We begin with a table of 6 crystals with the fluorite structure and their Fermi velocity, maximum zone-centre phonon frequency without LO shift, density and lattice parameter a. The values come from calculations with HSE06, carried out in the unnamed plane-wave code.

| crystal | mean Fermi velocity (×10⁵ m/s) | max. phonon at Γ, no LO shift (cm⁻¹) | density (g/cm³) | a (Å) |
|---|---|---|---|---|
| PtPb2 | 10.7 | 101.62 | 13.246 | 6.736 |
| PtSi2 | 8.7 | 312.92 | 8.785 | 5.749 |
| CoGe2 | 8.1 | 234.15 | 7.828 | 5.575 |
| PdSi2 | 9.0 | 274.56 | 5.678 | 5.751 |
| CoSi2 | 9.9 | 350.02 | 5.145 | 5.297 |
| NiSi2 | 7.7 | 336.55 | 4.886 | 5.385 |

The maximum zone-centre phonon frequency without LO shift and the lattice parameter a tend to move in opposite directions: where the maximum zone-centre phonon frequency without LO shift is higher, the lattice parameter a is mostly smaller. We should not read too much into this tendency. For PtSi2 the maximum zone-centre phonon frequency without LO shift is 312.92 cm⁻¹ and for CoGe2 it is 234.15 cm⁻¹, so PtSi2 has the higher maximum zone-centre phonon frequency without LO shift. Its lattice parameter a, however, is larger, at 5.749 Å against 5.575 Å.

In NiSi2 5.385 Å, PdSi2 5.751 Å, PtSi2 5.749 Å, where only one element changes down a group, we might expect a steady trend in the lattice parameter a, but there is none. The lattice parameter a ranges from 5.297 Å for CoSi2 to 6.736 Å for PtPb2.